Using VASP with TASK, the band gaps were calculated for 11 crystals of space group P-1. The table shows the results. Structures were not relaxed with the method used here but earlier, with HSE06+D3. One column is not a calculated result: the mean atomic mass, which is fixed by the formula.

```
crystal        band gap (eV)  mean atomic mass (u)
PH2SeC8F3              1.922                 17.67
PTeH2C8F3              1.500                 20.91
H3C4S2NO               1.649                 13.20
H5C9SClO               1.641                 11.57
Al2Si4O11              7.114                 20.13
Te6H2C7                0.792                 56.78
GaHgCl4                3.812                 68.69
PdH12C12N2Cl4          1.441                 13.95
PH2C8OF3               1.920                 13.47
H2C9S2I2N2             1.725                 26.83
H4C8N                  1.875                  8.78
```

The band gap ranges from 0.792 eV for Te6H2C7 to 7.114 eV for Al2Si4O11. In this table, no clear link between the band gap and the mean atomic mass can be seen.